The table below lists the maximum gap near the Fermi level and maximum atomic spin moment of 9 point defects in crystals that contain oxygen, all calculated with LAK in VASP 6.6.1. The calculations start from structures that had already been relaxed with PBEsol.

```
crystal     crystal structure                                                             defect  max. gap near the Fermi level (eV)  max. spin moment of an atom (μB)
GdB3O6                   C2/c                                          Y-doped, cell of 40 atoms                                5.28                               6.7
ScAlO3                    R3c                                       Al vacancy, cell of 39 atoms                                4.88                               0.4
Ba2SrSn3O9             P4/mmm                                         Fe-doped, cell of 30 atoms                                0.91                               3.6
ScAl3O6                    R3                         Al vacancy (site 3 of 3), cell of 39 atoms                                5.14                               0.5
ZrO2                 P4_2/nmc                                       Zr vacancy, cell of 23 atoms                                2.96                               0.7
CsAlO2               I4_1/amd  Hg-doped, −1% biaxial strain in the (001) plane, cell of 32 atoms                                3.42                               0.1
ZnCdW2O8                   P2                                   H interstitial, cell of 25 atoms                                2.64                               0.8
Mg2ZnO3                  C2/m                         Mg vacancy (site 1 of 2), cell of 23 atoms                                3.55                               0.3
MgTiB2O6                  R-3                                         Bi-doped, cell of 40 atoms                                1.52                               0.1
```

- Within this set, knowing the maximum atomic spin moment of a crystal says little about its maximum gap near the Fermi level.
- The maximum gap near the Fermi level is largest for Y-doped GdB3O6, at 5.28 eV, and smallest for Fe-doped Ba2SrSn3O9, at 0.91 eV.
- Among the 3 crystals that contain aluminium, the maximum gap near the Fermi level averages 4.48 eV, whereas the others give a mean of 2.81 eV.